This table holds calculated density of states near the Fermi level, net spin moment per atom and degree of spin polarisation near the Fermi level for 8 crystals of three elements. The method was LDA, and the program was Quantum ESPRESSO. Before these calculations, all structures had been relaxed with PBE+D3(BJ). Unlike the other columns, mean atomic mass is taken from the formula, not calculated.

```
crystal         DOS within 0.2 eV of the Fermi level (states/eV per atom)  net moment per atom (μB)  mean atomic mass (u)  degree of spin polarisation (%)
V2Te3Se (P3m1)                                                      0.908                      0.16                  93.9                               12
VPtSe4 (P-3m1)                                                      0.449                      0.20                  93.7                               72
YMoSe3 (P3m1)                                                       0.873                      0.04                  84.4                                0
Fe4Te3S (I4mm)                                                      0.961                      0.88                  79.8                               14
V2TeSe3 (P3m1)                                                      0.852                      0.08                  77.7                                0
VSbS4 (P3m1)                                                        0.526                      0.17                  50.2                               35
VClO (Pmmn)                                                         0.894                      0.67                  34.1                              100
V2CO2 (I-4m2)                                                       0.830                      0.09                  29.2                               28
```

Averaged over the 3 crystals that contain tellurium, the degree of spin polarisation near the Fermi level is 9 %, against 47 % for the rest. Crystals with a larger net spin moment per atom mostly have a higher degree of spin polarisation near the Fermi level as well. An exception is Fe4Te3S. Its net spin moment per atom, 0.88 μB, is larger than that of VPtSe4, 0.20 μB, but its degree of spin polarisation near the Fermi level, 14 %, is lower than the 72 % of VPtSe4.